# Computed densities of states near the Fermi level, crystals of three elements

The table below lists the densities of states near the Fermi level of 11 crystals of three elements, which I calculated with WC in SIESTA. The geometries come from an earlier relaxation with r2SCAN. Unlike the other columns, the mean atomic mass follows directly from the formula.

| crystal | structure | DOS within 0.2 eV of the Fermi level (states/eV per atom) | mean atomic mass (u) |
|---|---|---|---|
| SrCu2O3 | Cmmm | 0.304 | 43.78 |
| SrCuO2 | Cmcm | 0.170 | 45.79 |
| Cu3SbS4 | P-43m | 0.233 | 55.08 |
| Zr3HfC4 | Pm-3m | 0.135 | 62.53 |
| TaAgS3 | Cmcm | 0.038 | 77.00 |
| NiPdGe2 | Pmc2_1 | 0.312 | 77.59 |
| Zr2W2C3 | R3m | 0.443 | 83.74 |
| Na3SbTe4 | Cmmm | 0.339 | 87.64 |
| Ta2Nb3As5 | C2/m | 0.598 | 101.52 |
| La2InNi2 | P4/mbm | 0.704 | 102.01 |
| In4AuPd | P4/mmm | 0.342 | 127.11 |

I get the highest density of states near the Fermi level for La2InNi2, at 0.704 states/eV per atom, and the lowest density of states near the Fermi level for TaAgS3, at 0.038 states/eV per atom. Sorting by mean atomic mass roughly sorts by density of states near the Fermi level too, since higher mean atomic masses tend to come with higher densities of states near the Fermi level. I note TaAgS3 against SrCu2O3 as an exception: the mean atomic mass is 77.00 u vs. 43.78 u, so the mean atomic mass of TaAgS3 is higher, while its density of states near the Fermi level, 0.038 states/eV per atom, is lower than the 0.304 states/eV per atom I get for SrCu2O3. The mean atomic mass is almost equal for TaAgS3 and NiPdGe2, 77.00 u against 77.59 u, yet the density of states near the Fermi level differs clearly, 0.038 states/eV per atom against 0.312 states/eV per atom.